# Table of transverse speed of sound, longitudinal speed of sound and volume per atom for crystals of space group C2/m

Below are the transverse speed of sound, longitudinal speed of sound and volume per atom of 19 crystals of space group C2/m. The calculations used SevenNet-l3i5 as implemented in SevenNet 0.13.0.

| crystal | transverse speed of sound (km/s) | longitudinal speed of sound (km/s) | volume per atom (Å³) |
|---|---|---|---|
| Cs4AgF5 | 1.13 | 1.8 | 30.8 |
| Cs4TlF5 | 1.43 | 2.6 | 27.5 |
| CdAuP3 | 1.44 | 3.5 | 20.6 |
| Lu2Pb2O7 | 1.58 | 3.8 | 17.0 |
| CoAu2Rh | 1.64 | 4.0 | 15.6 |
| NbVW2 | 2.04 | 4.9 | 15.9 |
| Sr2AgAuO4 | 2.06 | 4.0 | 16.3 |
| Ni2PdPt | 2.22 | 4.7 | 13.5 |
| Ni5Pt | 2.46 | 5.1 | 11.8 |
| Fe3Co2Pd5 | 2.48 | 5.0 | 13.7 |
| ZrAl6W | 2.58 | 5.6 | 16.2 |
| ZrHf2NbO8 | 3.22 | 6.5 | 12.8 |
| Ca2SnTeO6 | 3.26 | 6.4 | 13.7 |
| Li2Al3CuO6 | 3.50 | 6.3 | 9.2 |
| Zr3Hf2O10 | 3.55 | 6.9 | 11.2 |
| Ti2WMoC4 | 4.03 | 7.4 | 10.3 |
| Sc4In3N7 | 4.08 | 7.3 | 12.2 |
| Y6AlN7 | 4.13 | 7.1 | 14.1 |
| Mg4ZrSiO8 | 4.31 | 7.9 | 11.1 |

Crystals with a higher longitudinal speed of sound mostly have a smaller volume per atom. Y6AlN7 and Ni5Pt run counter to this tendency. The longitudinal speed of sound of Y6AlN7 (7.1 km/s) exceeds that of Ni5Pt (5.1 km/s), whereas the volume per atom of Y6AlN7 (14.1 Å³) is larger than that of Ni5Pt (11.8 Å³). Cs4AgF5 has the largest volume per atom in the table, 30.8 Å³, and Li2Al3CuO6 has the smallest volume per atom, 9.2 Å³.